For this exercise, 9 crystals of space group Pmn2_1 were calculated with LDA in VASP 6.6.1, and the table gives their density, formation energy and mean nearest-neighbour distance.

```
crystal     density (g/cm³)  formation energy (eV/atom)  mean nearest-neighbour distance (Å)
InPt2As               13.79                     -0.4049                                2.558
IrBiS                 12.05                     -0.3150                                2.464
InPd2As                9.82                     -0.4718                                2.557
NiPdSn2                9.66                     -0.3931                                2.564
InNi2As                8.91                     -0.3061                                2.385
FeNiB2                 7.51                     -0.4587                                1.946
NiPdSi2                7.05                     -0.5693                                2.319
Ti2Ni2SiGe             6.77                     -0.8493                                2.376
CoNiSi2                6.34                     -0.6544                                2.239
```

In this set, no crystal has a mean nearest-neighbour distance above that of NiPdSn2 (2.564 Å), and none has one below that of FeNiB2 (1.946 Å). On the whole, a higher density goes with a larger mean nearest-neighbour distance in this table.

A case that runs against it is IrBiS, whose density of 12.05 g/cm³ exceeds the 9.66 g/cm³ of NiPdSn2, while its mean nearest-neighbour distance of 2.464 Å is smaller than the value for NiPdSn2, 2.564 Å. When one element is replaced by the one below it in the periodic table, the mean nearest-neighbour distance goes up each time (InNi2As 2.385 Å, InPd2As 2.557 Å, InPt2As 2.558 Å).

As a rule, LDA underestimates volumes slightly and therefore overestimates densities slightly.